The following table collects calculated band gap and mean nearest-neighbour distance for 8 crystals of space group Cm. We obtain them with PBEsol in VASP 6.6.1. The formula alone fixes the mean atomic mass, so this column does not depend on the calculations.

```
crystal	mean atomic mass (u)	band gap (eV)	mean nearest-neighbour distance (Å)
Pt3TeSe4S	118	0.00	2.49
Ag2HgSiTe2SeO	99	0.28	2.24
Ga2In4SbAs2P3	80	0.00	2.50
Al2In4As5P	77	0.38	2.52
HfNb3O8	49	0.00	1.96
ScIn3B2N6	41	0.51	1.77
ScAl2InN4	34	2.04	1.94
YAl3B2N6	23	0.92	1.69
```

The mean nearest-neighbour distance ranges from 1.69 Å for YAl3B2N6 to 2.52 Å for Al2In4As5P. When we move to crystals whose mean nearest-neighbour distance is larger, the mean atomic mass mostly becomes higher too. Al2In4As5P runs against this tendency: its mean nearest-neighbour distance is larger than that of Pt3TeSe4S (2.52 Å against 2.49 Å), yet its mean atomic mass is lower (77 u against 118 u). The band gaps here come from PBEsol, which usually gives smaller values than measurements do. Calculations of this kind do not show whether all of these crystals can be made, and some of them exist only on paper.